**Calculated minimum direct gaps for crystals of three elements**

Let us work through a set of 13 crystals of three elements. Their minimum direct gaps were calculated with ABINIT at the G0W0@LDA level and are listed below. The atomic positions and cell shapes were taken from a relaxation with PBE+D3(BJ). The mean atomic mass needs no calculation of the electronic structure. The formula is enough to give it.

```
crystal  structure  minimum direct gap (eV)  mean atomic mass (u)
AlCuF4        Cmmm                     3.51                    28
LiICl2        R-3m                     4.14                    51
HfPI          P3m1                     2.73                   112
MgHgBr4      P-4m2                     3.44                    91
W2Te3Se       P3m1                     1.29                   138
LiAsBr4       C2/m                     3.52                    67
HfPtS4        P2/m                     1.38                    84
MgZrO3        P4mm                     4.42                    33
Mg2IBr3       P3m1                     4.71                    69
WMoTe4       P-6m2                     1.29                   132
MgTiO3        P4mm                     5.36                    24
LiAlCl4      P-4m2                     3.64                    29
AlBN2        P-6m2                     3.84                    16
```

Among the crystals, 4 contain magnesium. Their minimum direct gap averages 4.48 eV, and that of the other crystals averages 2.82 eV. Now compare mean atomic mass with minimum direct gap. On the whole, the crystals with a higher mean atomic mass are the ones whose minimum direct gap is smaller. An exception appears with Mg2IBr3 and AlCuF4. Although Mg2IBr3 has the higher mean atomic mass (69 u against 28 u), its minimum direct gap of 4.71 eV is larger than the 3.51 eV of AlCuF4.